## Table of Poisson's ratio, elastic constant C13 and Debye temperature: crystals that contain barium

The table lists Poisson's ratio, elastic constant C13 and Debye temperature for 15 crystals that contain barium, calculated with SevenNet-l3i5 in SevenNet 0.13.0.

| crystal | structure | Poisson's ratio | C13 (GPa) | elastic Debye temperature (K) |
|---|---|---|---|---|
| Ba2AlSbO6 | P4/mmm | 0.21 | 87 | 542 |
| Ba2MnHgO4 | P4/mmm | 0.22 | 10 | 224 |
| Ba2SrHf3O9 | P-3m1 | 0.25 | 102 | 474 |
| BaSrHf2O6 | P4/mmm | 0.25 | 79 | 478 |
| BaSr2O3 | P-3m1 | 0.25 | 48 | 368 |
| Ba2SrZr3O9 | P4/mmm | 0.26 | 76 | 521 |
| BaSrZr2O6 | P4/mmm | 0.26 | 75 | 527 |
| BaZrAl2O6 | P4/mmm | 0.26 | 114 | 638 |
| BaCaHf2O6 | P4/mmm | 0.27 | 78 | 474 |
| Ba2NbBiO6 | P4/mmm | 0.28 | 49 | 373 |
| Ba2HfNbO6 | P4/mmm | 0.28 | 93 | 453 |
| BaAlGaO3F2 | P-62c | 0.30 | 53 | 402 |
| Ba2SrNb3O9 | P-3m1 | 0.31 | 130 | 479 |
| BaSrTi2S6 | P4/mmm | 0.33 | 52 | 342 |
| BaTiTe3 | P6_3/mmc | 0.40 | 27 | 122 |

Crystals with a higher Debye temperature mostly have a higher elastic constant C13 as well. Against this tendency, the Debye temperature of BaSrZr2O6 exceeds that of Ba2HfNbO6 (527 K against 453 K), while its elastic constant C13 is lower: 75 GPa against 93 GPa. Ba2SrZr3O9 likewise runs against the trend. Its Debye temperature of 521 K is higher than the 474 K of Ba2SrHf3O9, while its elastic constant C13 of 76 GPa is lower than the 102 GPa of Ba2SrHf3O9. The highest elastic constant C13 belongs to Ba2SrNb3O9 (130 GPa), the lowest to Ba2MnHgO4 (10 GPa).